### Calculated elastic constant C12, elastic constant C33 and minimum optical phonon frequency of crystals that contain carbon

Using UPET, PET-OMat-S calculations were carried out for 13 crystals that contain carbon. The table holds their calculated elastic constant C12, elastic constant C33 and minimum optical phonon frequency.

| crystal | C12 (GPa) | C33 (GPa) | min. optical phonon at Γ (cm⁻¹) |
|---|---|---|---|
| TaVSiC (R3m) | 128 | 279.58 | 137.5 |
| Hf2Ti2CN3 (R3m) | 146 | 437.56 | 86.2 |
| Al4SiC2 (R3m) | 104 | 165.35 | 90.2 |
| Ti2Fe4PbC (R-3m) | 113 | 197.54 | -293.3 |
| SiSnC2 (R3m) | 76 | 382.07 | 175.8 |
| Zr5VC4 (P-3m1) | 78 | 285.15 | -34.0 |
| Hf5Al2C3 (R-3m) | 76 | 283.77 | 44.4 |
| In2CS (P3m1) | 46 | 120.93 | 68.9 |
| TaCrC2 (P4/mmm) | 189 | 547.69 | 108.8 |
| Zr4As4C (I4/mmm) | 74 | 104.74 | 23.5 |
| TaSi6C7 (R3m) | 94 | 478.24 | 63.6 |
| TaW2CN2 (P3m1) | 208 | 697.92 | 99.2 |
| HfNb5CN5 (P4mm) | 276 | 489.76 | 27.8 |

The elastic constant C33 was highest for TaW2CN2, with 697.92 GPa, and lowest for Zr4As4C, with 104.74 GPa. A higher elastic constant C12 tended to go with a higher elastic constant C33. Ti2Fe4PbC and SiSnC2 went against this tendency. Ti2Fe4PbC had the higher elastic constant C12 (113 GPa against 76 GPa), yet its elastic constant C33 (197.54 GPa) was lower than that of SiSnC2 (382.07 GPa). The mean elastic constant C33 was 541.75 GPa for the 3 crystals that contain nitrogen and 284.51 GPa for all other entries.

A negative frequency in the table marked an imaginary phonon mode and meant that the structure, as computed, was not stable. Whether every crystal listed here can be synthesised was not established by the calculations. Some are known only as hypothetical structures.